**Maximum atomic spin moment and degree of spin polarisation near the Fermi level of crystals of space group P4/mmm**

Take 11 crystals of space group P4/mmm. Their maximum atomic spin moment and degree of spin polarisation near the Fermi level, as listed below, were obtained from r2SCAN calculations in the unnamed plane-wave code. One point on the geometry. The structures come from an earlier relaxation with PBE. One column is different. The mean atomic mass comes from the formula, not from the calculations.

```
crystal	mean atomic mass (u)	max. spin moment of an atom (μB)	degree of spin polarisation (%)
Fe3Co2Ni	57.35	3.1	66.43
Al2CoRh	53.95	0.6	48.52
Mn3Co2Ni	56.90	3.4	83.34
CoNi6Pt	75.77	2.1	71.52
KGdRu2S6	59.08	7.0	5.34
Ba2MoPbO6	67.38	0.5	69.27
FeMo	75.90	2.8	37.58
Co2NiRu3	79.96	2.1	20.91
FeHgPt2	161.65	3.5	58.82
NiPt	126.89	1.0	64.09
ErGa5Co	82.12	2.7	66.54
```

KGdRu2S6 has the largest maximum atomic spin moment here, 7.0 μB. Ba2MoPbO6 has the smallest, 0.5 μB. Does the maximum atomic spin moment follow the degree of spin polarisation near the Fermi level? In this table, not in any clear way.